Below are calculated values of the distance to the site's neighbours and change in volume per atom for 9 point defects in crystals that contain lanthanum, obtained with SevenNet-l3i5+D3(BJ) in SevenNet 0.13.0.

| crystal | crystal structure | defect | mean distance to neighbours (Å) | change in volume (%) |
|---|---|---|---|---|
| La2O3 | C2/m | F-doped, −1% biaxial strain in the (11-20) plane, cell of 30 atoms | 2.7941 | 1.006 |
| LaAlO3 | Imma | 12.5% Ce | 2.6722 | -0.287 |
| LaLuY2O6 | P3m1 | Sn-doped, cell of 40 atoms | 2.4152 | 0.591 |
| La2YAlO6 | R-3 | Ca-doped, cell of 40 atoms | 2.2680 | 0.084 |
| LaYTa2O8 | P2 | Sn-doped, cell of 24 atoms | 2.1073 | 1.047 |
| LaVO4 | P2_1/c | S-doped, cell of 24 atoms | 2.1016 | 3.443 |
| La2MgCoO6 | R-3 | Rh-doped, cell of 40 atoms | 2.0019 | 2.106 |
| LaLuSi2O7 | C2 | 16.7% Al | 1.7615 | 1.021 |
| LaBN2 | P-1 | C-doped, cell of 24 atoms | 1.5395 | 1.048 |

There is a general tendency for the distance to the site's neighbours to be smaller where the change in volume per atom is larger. F-doped La2O3 and Ca-doped La2YAlO6 run against this tendency. Although the change in volume per atom of F-doped La2O3 is larger, 1.006 % as against 0.084 %, its distance to the site's neighbours (2.7941 Å) is larger than that of Ca-doped La2YAlO6 (2.2680 Å). Although the change in volume per atom is almost identical for F-doped La2O3 (1.006 %) and LaLuSi2O7 with 16.7% Al (1.021 %), the distance to the site's neighbours is 2.7941 Å for the former and 1.7615 Å for the latter.